The table below lists the formation energy, volume per atom and density of 11 crystals that contain antimony, all calculated with PBE+D3(BJ) in VASP.

| crystal | structure | formation energy (eV/atom) | volume per atom (Å³) | density (g/cm³) |
|---|---|---|---|---|
| BiSbAs2Te5Se | Cm | -0.070 | 29.42 | 6.76 |
| VSbTe4 | P-6m2 | -0.064 | 26.66 | 7.09 |
| Sb4Te3S3 | R3m | -0.243 | 27.20 | 5.90 |
| Bi3Sb3Te4Se2 | P3m1 | -0.172 | 30.86 | 7.45 |
| InBi2SbTe6 | Pm | -0.204 | 32.22 | 7.32 |
| SbAsO3 | P2_1/c | -1.310 | 15.76 | 5.16 |
| ScB2Sb3 | P-6m2 | 0.460 | 22.56 | 5.30 |
| Ga2SbAs | R3m | -0.174 | 25.85 | 5.40 |
| InSbTeSe2 | Cm | -0.310 | 27.20 | 6.37 |
| BaSb2 | Pa-3 | -0.164 | 44.39 | 4.75 |
| Zn2SbBr | R3m | -0.210 | 28.64 | 4.82 |

A plot of the formation energy against the density would show the points scattered without a clear trend.